Calculated minimum optical phonon frequency, maximum zone-centre phonon frequency without LO shift, density and formation energy of crystals of four elements

We consider 10 crystals of four elements. Their minimum optical phonon frequency, maximum zone-centre phonon frequency without LO shift, density and formation energy were calculated at the PBE level with the unnamed plane-wave code and are listed in the table.

```json
[
  {"crystal": "Zr2TiSiO8", "structure": "Cmmm", "min. optical phonon at Γ (cm⁻¹)": -173.1, "max. phonon at Γ, no LO shift (cm⁻¹)": 786.8, "density (g/cm³)": 4.8, "formation energy (eV/atom)": -2.975},
  {"crystal": "HfTi2Ge3O9", "structure": "P4mm", "min. optical phonon at Γ (cm⁻¹)": -150.4, "max. phonon at Γ, no LO shift (cm⁻¹)": 921.8, "density (g/cm³)": 5.2, "formation energy (eV/atom)": -2.197},
  {"crystal": "YScGa2N4", "structure": "Cm", "min. optical phonon at Γ (cm⁻¹)": -217.6, "max. phonon at Γ, no LO shift (cm⁻¹)": 610.7, "density (g/cm³)": 5.8, "formation energy (eV/atom)": -0.801},
  {"crystal": "ZrHfCd2O6", "structure": "Fm-3m", "min. optical phonon at Γ (cm⁻¹)": -297.5, "max. phonon at Γ, no LO shift (cm⁻¹)": 869.8, "density (g/cm³)": 7.0, "formation energy (eV/atom)": -2.151},
  {"crystal": "TaSn2SbO6", "structure": "I4/m", "min. optical phonon at Γ (cm⁻¹)": -185.6, "max. phonon at Γ, no LO shift (cm⁻¹)": 730.2, "density (g/cm³)": 7.2, "formation energy (eV/atom)": -1.566},
  {"crystal": "SnPb3Te3Se", "structure": "P4/mmm", "min. optical phonon at Γ (cm⁻¹)": -45.7, "max. phonon at Γ, no LO shift (cm⁻¹)": 111.9, "density (g/cm³)": 7.4, "formation energy (eV/atom)": -0.404},
  {"crystal": "Ti2SnPb3O9", "structure": "P4mm", "min. optical phonon at Γ (cm⁻¹)": 25.0, "max. phonon at Γ, no LO shift (cm⁻¹)": 853.9, "density (g/cm³)": 7.5, "formation energy (eV/atom)": -1.988},
  {"crystal": "TaNb3Sb2As2", "structure": "Cm", "min. optical phonon at Γ (cm⁻¹)": 93.2, "max. phonon at Γ, no LO shift (cm⁻¹)": 260.8, "density (g/cm³)": 9.1, "formation energy (eV/atom)": -0.374},
  {"crystal": "TiZn2Ni2Au", "structure": "P4mm", "min. optical phonon at Γ (cm⁻¹)": 68.8, "max. phonon at Γ, no LO shift (cm⁻¹)": 237.8, "density (g/cm³)": 9.8, "formation energy (eV/atom)": -0.293},
  {"crystal": "In3Ag2Au3Pd4", "structure": "Imm2", "min. optical phonon at Γ (cm⁻¹)": 54.4, "max. phonon at Γ, no LO shift (cm⁻¹)": 160.3, "density (g/cm³)": 12.3, "formation energy (eV/atom)": -0.305}
]
```

The formation energy ranges from −2.975 eV/atom for Zr2TiSiO8 to −0.293 eV/atom for TiZn2Ni2Au. The density and the formation energy broadly rise together: a higher density usually goes with a higher formation energy.

Ti2SnPb3O9 runs against this trend. Its density is higher than that of YScGa2N4 (7.5 g/cm³ against 5.8 g/cm³), yet its formation energy is lower (−1.988 eV/atom against −0.801 eV/atom). The density hardly distinguishes SnPb3Te3Se from Ti2SnPb3O9, with 7.4 g/cm³ and 7.5 g/cm³. Their formation energies, however, are −0.404 eV/atom and −1.988 eV/atom. The 5 crystals that contain oxygen have a mean formation energy of −2.175 eV/atom, the others one of −0.435 eV/atom.

With PBE, volumes usually come out slightly larger than measured, so the calculated densities are slightly too low. Where a phonon frequency in the table is negative, it should be read as an imaginary frequency. This means that the structure is not stable in the form considered.